**The density of states near the Fermi level and mean nearest-neighbour distance of crystals that contain silver**

This section collects the density of states near the Fermi level and mean nearest-neighbour distance of 8 crystals that contain silver. Every value was obtained from LDA calculations carried out in Quantum ESPRESSO 7.5.

| crystal | structure | DOS within 0.2 eV of the Fermi level (states/eV per atom) | mean nearest-neighbour distance (Å) |
|---|---|---|---|
| In3AgO2 | R-3m | 0.470 | 2.1103 |
| AlAgGe | half-Heusler | 0.233 | 2.6203 |
| AgPt | WC type | 0.393 | 2.7426 |
| Ag2PdSn | Pmmn | 0.331 | 2.7625 |
| AgMo3 | Cu3Au type | 0.598 | 2.7717 |
| Mg2AgAu | Heusler | 0.259 | 2.7881 |
| MgAg | R-3m | 0.317 | 2.8341 |
| YAg2 | I4/mmm | 0.394 | 2.9415 |

At 2.9415 Å, the mean nearest-neighbour distance of YAg2 is largest among these crystals, and at 2.1103 Å, that of In3AgO2 is smallest. Comparing the density of states near the Fermi level with the mean nearest-neighbour distance across the table reveals no clear trend.